The following 8 crystals of two elements were calculated with PBEsol in the unnamed plane-wave code, and the table gives their density and basal-plane Drude plasma energy.

```
crystal	density (g/cm³)	basal-plane Drude plasma energy (eV)
SrB2 (P6/mmm)	4.479	4.941
VS (WC type)	5.414	4.274
Al3Pd2 (P-3m1)	6.185	6.222
ScCu3 (I4/mmm)	7.183	5.480
Al2Ir (P4/mmm)	8.089	7.233
NbMo2 (I4/mmm)	9.854	7.698
AuRu (WC type)	16.311	6.305
Ta2W3 (R-3m)	18.552	6.391
```

The basal-plane Drude plasma energy ranges from 4.274 eV for VS to 7.698 eV for NbMo2. A higher basal-plane Drude plasma energy mostly goes with a higher density in this set.

Al2Ir and AuRu do not follow this tendency. Al2Ir has the higher basal-plane Drude plasma energy (7.233 eV against 6.305 eV), but its density (8.089 g/cm³) is lower than that of AuRu (16.311 g/cm³). The basal-plane Drude plasma energy of Al3Pd2 (6.222 eV) is close to that of AuRu (6.305 eV), while their densities differ markedly: 6.185 g/cm³ against 16.311 g/cm³.